Listed below are the defect formation energy and gap between filled and empty levels of 12 point defects in crystals that contain zinc. All values were calculated with LDA using CP2K 2026.2.

```
crystal      crystal structure                                                                  defect  defect formation energy (eV)  gap between filled and empty levels (eV)
ZnAl2S4                 spinel                                        O interstitial, cell of 29 atoms                          -0.9                                      1.66
Zn5Cd5Te8S2                 Cm                              Cd vacancy (site 4 of 5), cell of 39 atoms                           2.0                                      0.00
ZnCd5Te3Se3                 Cm                              Se vacancy (site 2 of 3), cell of 35 atoms                           2.6                                      0.76
ZnHgSe2                    R3m                                            Zn vacancy, cell of 27 atoms                           2.6                                      0.00
ZnCd3S4                     Cm                               S vacancy (site 1 of 4), cell of 31 atoms                           3.0                                      1.19
Zn2TeSe                    R3m  Te vacancy, +0.5% biaxial strain in the (0001) plane, cell of 27 atoms                           3.1                                      0.98
Cu2ZnSnS4                  I-4                                            Sn vacancy, cell of 31 atoms                           3.2                                      0.00
Zn3SeS2                   P3m1                              Se vacancy (site 2 of 2), cell of 35 atoms                           3.4                                      1.35
ZnGeP2                   I-42d                                            Ge vacancy, cell of 31 atoms                           4.1                                      0.00
MgZn2S3                   P3m1                              Zn vacancy (site 2 of 2), cell of 23 atoms                           4.4                                      0.00
ZnS                zinc blende                                       Zn interstitial, cell of 33 atoms                           5.9                                      0.68
Mg4ZnCdO6                 P2/m                               O vacancy (site 3 of 4), cell of 23 atoms                           7.0                                      0.46
```

No clear relation between the gap between filled and empty levels and the defect formation energy is seen in this table.

Only neutral defects are considered, and the pure elements serve as the source and sink of the exchanged atoms.